## Computed distance to the site's neighbours and substitution energy for silver-doped crystals

For 9 silver-doped crystals, the distance to the site's neighbours and substitution energy were calculated with PET-OMat-S using UPET 0.3.1, and the results are given in the table.

| crystal | crystal structure | defect | mean distance to neighbours (Å) | substitution energy (eV) |
|---|---|---|---|---|
| MgGeO3 | R-3 | Ag-doped, cell of 40 atoms | 2.29 | 6.52 |
| ZrN | rock salt | Ag-doped, cell of 54 atoms | 2.42 | 4.81 |
| NaF | rock salt | Ag-doped, cell of 32 atoms | 2.46 | 3.64 |
| Ta2W2Mo | R3m | Ag-doped, cell of 35 atoms | 2.83 | 2.37 |
| Ti3Au | Pm-3n | Ag-doped, cell of 32 atoms | 2.87 | 1.51 |
| SrZrGa4Pd4 | P4mm | Ag-doped, cell of 30 atoms | 2.69 | 1.14 |
| ScNi2 | cubic Laves | Ag-doped, cell of 24 atoms | 2.54 | 1.07 |
| LuInAu2 | Heusler | Ag-doped, cell of 32 atoms | 3.02 | 0.64 |
| Mg4AlSb | R-3m | Ag-doped, cell of 24 atoms | 3.14 | -0.11 |

The highest substitution energy in the table is found for Ag-doped MgGeO3 (6.52 eV), and the lowest substitution energy for Ag-doped Mg4AlSb (-0.11 eV). Crystals with a larger distance to the site's neighbours tend to have a lower substitution energy. The tendency does not hold for Ag-doped Ta2W2Mo and Ag-doped ScNi2. With a distance to the site's neighbours of 2.83 Å, Ag-doped Ta2W2Mo exceeds Ag-doped ScNi2 (2.54 Å), but its substitution energy, 2.37 eV, is higher than that of Ag-doped ScNi2, 1.07 eV. The defects are treated as neutral, and their energies refer to atoms exchanged with the pure elements.